A table of minimum direct gap and electron affinity for films that contain cadmium

For 15 films that contain cadmium, the minimum direct gap and electron affinity were calculated with PBE0@PBE in GPAW, and the table gathers the results. Before these calculations, the crystal structures were relaxed with PBE.

| crystal | crystal structure | film | minimum direct gap (eV) | electron affinity (eV) |
|---|---|---|---|---|
| Cd2As2O7(110) | C2/m | 16.7 Å | 4.476 | 4.8 |
| CdF2(111) | fluorite | 15.9 Å | 6.111 | 4.6 |
| Tl2CdSnTe4(100) | I-42m | 4.3 Å | 2.250 | 4.0 |
| CdSe2(001) | Pa-3 | 13.5 Å | 2.322 | 3.8 |
| Cd3Te2Se(11-20) | P3m1 | 9.2 Å | 2.649 | 3.6 |
| ZnCd2SeS2(11-20) | P3m1 | 6.2 Å | 3.383 | 3.5 |
| Zn3CdSe2S2(11-20) | P3m1 | 10.0 Å | 3.313 | 3.5 |
| ZnCdSe2(11-20) | P3m1 | 6.3 Å | 3.436 | 3.4 |
| MgCdTe2(11-20) | R3m | 13.9 Å | 3.030 | 3.4 |
| ZnCd2Te2S(010) | Cm | 6.6 Å | 3.128 | 3.3 |
| CdTe(10-10) | wurtzite | 4.0 Å | 3.090 | 3.1 |
| Cd2TeS(11-20) | R3m | 4.4 Å | 3.514 | 3.1 |
| CdZnS2(11-20) | R3m | 4.0 Å | 4.145 | 3.1 |
| CdPbSeS(11-20) | R3m | 8.5 Å | 3.329 | 3.1 |
| CdSn2O3(100) | C2/m | 13.7 Å | 2.693 | 2.4 |

Set against each other, the minimum direct gaps and electron affinities of these crystals scatter without a clear pattern. The minimum direct gap of Cd3Te2Se(11-20) is 2.649 eV, almost that of CdSn2O3(100), 2.693 eV. Their electron affinities, 3.6 eV and 2.4 eV, are clearly apart.